Below you will find 6 films that contain phosphorus. Their ionisation energy and electron affinity were computed with PBE+D3 in CP2K 2026.2. We did not relax the structures with the same method. They had already been relaxed with PBE.

| crystal | crystal structure | film | ionisation energy (eV) | electron affinity (eV) |
|---|---|---|---|---|
| AgP2(001) | P2_1/c | 10.9 Å | 5.23 | 5.11 |
| K4ZnP2(11-20) | R-3m | 5.7 Å | 2.11 | 1.55 |
| Ga4SbAsP2(11-20) | R3m | 10.2 Å | 4.77 | 4.07 |
| Ga2SbP(11-20) | P3m1 | 6.2 Å | 5.01 | 4.60 |
| Ga2AsP(11-20) | R3m | 4.0 Å | 5.48 | 3.71 |
| AlPO4(001) | P2_1 | 4.5 Å | 8.24 | 2.72 |

Among these crystals, AgP2(001) has the largest electron affinity (5.11 eV) and K4ZnP2(11-20) the smallest (1.55 eV). Sorting by electron affinity does not bring any clear order into ionisation energy for this set.